Films with (11-20) faces compared by work function and density of states near the Fermi level

The table below lists the work function and density of states near the Fermi level of 8 films with (11-20) faces. All values were calculated with r2SCAN+rVV10 in VASP. Before these calculations, the structures were relaxed with a different method, PBEsol.

| crystal | crystal structure | film | work function (eV) | DOS within 0.2 eV of the Fermi level (states/eV per atom) |
|---|---|---|---|---|
| NiTeSe(11-20) | P3m1 | 5.5 Å | 5.019 | 0.636 |
| W2MoN3(11-20) | P-6m2 | 5.7 Å | 4.580 | 0.302 |
| CoAg2Sn2(11-20) | P-6m2 | 8.8 Å | 4.534 | 0.577 |
| Al2NiAg(11-20) | R-3m | 8.4 Å | 4.393 | 0.491 |
| FeNi(11-20) | WC type | 7.4 Å | 4.229 | 0.744 |
| CrMoCN(11-20) | P3m1 | 5.6 Å | 4.195 | 0.632 |
| CaSi2(11-20) | R-3m | 3.9 Å | 3.679 | 0.443 |
| TiMoC(11-20) | P3m1 | 4.5 Å | 3.592 | 0.720 |

The density of states near the Fermi level ranges from 0.302 states/eV per atom for W2MoN3(11-20) to 0.744 states/eV per atom for FeNi(11-20). We see no clear trend connecting the work function to the density of states near the Fermi level here.